Computed density of states near the Fermi level, Fermi velocity and lattice parameter a, crystals with the bcc structure

The table below gives calculated density of states near the Fermi level, Fermi velocity and lattice parameter a for 16 crystals with the bcc structure, obtained with optB88-vdW as implemented in CP2K.

```
crystal  DOS within 0.2 eV of the Fermi level (states/eV per atom)  mean Fermi velocity (×10⁵ m/s)  a (Å)
Ba                                                             1.1                           3.597  4.977
Ti                                                             2.2                           3.055  3.237
In                                                             0.5                          13.905  3.844
K                                                              0.7                           8.224  5.249
Zr                                                             1.6                           4.111  3.564
Ta                                                             1.4                           5.899  3.312
Hf                                                             1.9                           3.896  3.536
Al                                                             0.4                          16.978  3.256
Pt                                                             1.0                           6.480  3.174
V                                                              1.8                           3.917  2.989
Ag                                                             0.3                          14.030  3.315
W                                                              0.5                           8.075  3.180
Na                                                             0.4                          10.986  4.171
Nb                                                             1.6                           5.445  3.319
Li                                                             0.5                           8.693  3.433
Mo                                                             0.6                           7.842  3.162
```

Across these entries, lattice parameter a does not follow density of states near the Fermi level in any obvious way. Of the crystals listed, V has the smallest lattice parameter a (2.989 Å) and K the largest (5.249 Å).